# Crystals that contain germanium: calculated effective electron mass and bulk modulus

Using PW91 in VASP, we computed the effective electron mass and bulk modulus of 6 crystals that contain germanium. The table summarizes what came out.

| crystal | structure | electron mass (mₑ) | bulk modulus (GPa) |
|---|---|---|---|
| GeSnO4 | Cmmm | 0.17 | 198 |
| SiGeO4 | Cmmm | 0.32 | 247 |
| TiNiGe | half-Heusler | 0.92 | 145 |
| GeTe | R3m | 0.27 | 33 |
| Si7Ge8Sn | P-4m2 | 0.31 | 70 |
| HfPtGe | half-Heusler | 0.25 | 151 |

The largest effective electron mass in the table belongs to TiNiGe, and the smallest effective electron mass belongs to GeSnO4. Knowing the bulk modulus of a crystal in this set does not tell you much about its effective electron mass.